We calculated surface energy and work function for 16 films with (001) faces with PBEsol. Quantum ESPRESSO 7.5 was used for all runs. The results are listed below.

| crystal | crystal structure | film | surface energy (J/m²) | work function (eV) |
|---|---|---|---|---|
| CsSeO4(001) | I4_1/amd | 14.6 Å | 0.100 | 7.39 |
| S(001) | Pm-3m | 5.1 Å | 0.329 | 5.52 |
| TaNi2(001) | I4/mmm | 15.6 Å | 2.769 | 5.17 |
| PtSi(001) | Pnma | 8.9 Å | 1.746 | 4.85 |
| Cu(001) | fcc | 8.9 Å | 1.806 | 4.66 |
| In3Ru(001) | P4_2/mnm | 10.9 Å | 1.499 | 4.28 |
| PtBi2(001) | Pa-3 | 6.7 Å | 0.695 | 4.24 |
| BaNi2As2(001) | C2/m | 11.7 Å | 0.760 | 4.22 |
| Ta2VSi6(001) | C222 | 6.5 Å | 2.566 | 4.13 |
| Ti(001) | fcc | 6.2 Å | 1.811 | 4.07 |
| ZrSi(001) | Pnma | 10.6 Å | 2.530 | 3.94 |
| LaBi(001) | rock salt | 16.4 Å | 0.542 | 3.86 |
| YPt(001) | Pnma | 11.0 Å | 1.540 | 3.33 |
| ScSe(001) | rock salt | 13.5 Å | 0.456 | 3.21 |
| YNi(001) | Pnma | 13.5 Å | 1.452 | 3.15 |
| Ti2NbN3(001) | I4/mmm | 6.4 Å | 1.582 | 3.11 |

TaNi2(001) has the highest surface energy in the table, at 2.769 J/m². CsSeO4(001) has the lowest, at 0.100 J/m². No clear link between the surface energy and the work function is seen here.